The density of states near the Fermi level and minimum optical phonon frequency of crystals that contain oxygen from calculation

Below are the density of states near the Fermi level and minimum optical phonon frequency of 7 crystals that contain oxygen. They were calculated, not measured. The method was PBEsol, and the program was VASP. The column of mean atomic mass was not calculated. It is derived from each formula.

| crystal | structure | mean atomic mass (u) | DOS within 0.2 eV of the Fermi level (states/eV per atom) | min. optical phonon at Γ (cm⁻¹) |
|---|---|---|---|---|
| MgHg3O4 | Cmmm | 86.3 | 0.1 | −200.09 |
| LaAuO3 | cubic perovskite | 76.8 | 0.2 | −140.52 |
| GaCuSO | P3m1 | 45.3 | 0.3 | 36.78 |
| TiCuO2 | R-3m | 35.9 | 0.6 | 129.62 |
| TaVCO | P-6m2 | 65.0 | 0.7 | 64.03 |
| HfTaO4 | P4/mmm | 70.6 | 0.7 | −103.78 |
| CdCoO2 | P4/mmm | 50.8 | 1.1 | −164.94 |

- TiCuO2 has the highest minimum optical phonon frequency of the table, 129.62 cm⁻¹. MgHg3O4 has the lowest, −200.09 cm⁻¹.
- The table shows a tendency. A higher mean atomic mass usually comes with a lower minimum optical phonon frequency.
- Compare HfTaO4 with CdCoO2. HfTaO4 has the higher mean atomic mass of the two, 70.6 u against 50.8 u. Its minimum optical phonon frequency is still higher, −103.78 cm⁻¹ against −164.94 cm⁻¹. This pair is an exception.

Negative entries in the phonon table stand for imaginary frequencies. An imaginary frequency means that the structure is not stable in this form.